For 9 crystals that contain niobium, volume per atom, formation energy and Fermi velocity were computed using PBE in CP2K, and the results are collected below.

| crystal | structure | volume per atom (Å³) | formation energy (eV/atom) | mean Fermi velocity (×10⁵ m/s) |
|---|---|---|---|---|
| HfNbCN | R3m | 11.6 | -1.20 | 6.54 |
| Nb3W | R-3m | 17.4 | -0.02 | 5.52 |
| HfNbC2 | P-3m1 | 12.4 | -0.38 | 5.36 |
| NbV | Cmmm | 16.0 | 0.08 | 4.05 |
| NbCoRu2 | P4/mmm | 14.0 | -0.11 | 3.88 |
| NbWCN | P3m1 | 10.7 | -0.65 | 3.84 |
| NbW3 | Cu3Au type | 16.9 | 0.51 | 3.43 |
| ScNb3 | P2/m | 19.2 | 0.10 | 3.00 |
| NbVN2 | P3m1 | 12.1 | -0.83 | 2.67 |

The formation energy ranges from -1.20 eV/atom for HfNbCN to 0.51 eV/atom for NbW3. Sorting by volume per atom puts the crystals roughly, but not strictly, in order of rising formation energy. HfNbCN and NbWCN go against this: HfNbCN has the larger volume per atom (11.6 Å³ against 10.7 Å³), yet its formation energy is lower, -1.20 eV/atom against -0.65 eV/atom. Mean formation energy: -0.89 eV/atom for the 3 crystals that contain nitrogen, 0.03 eV/atom for all others.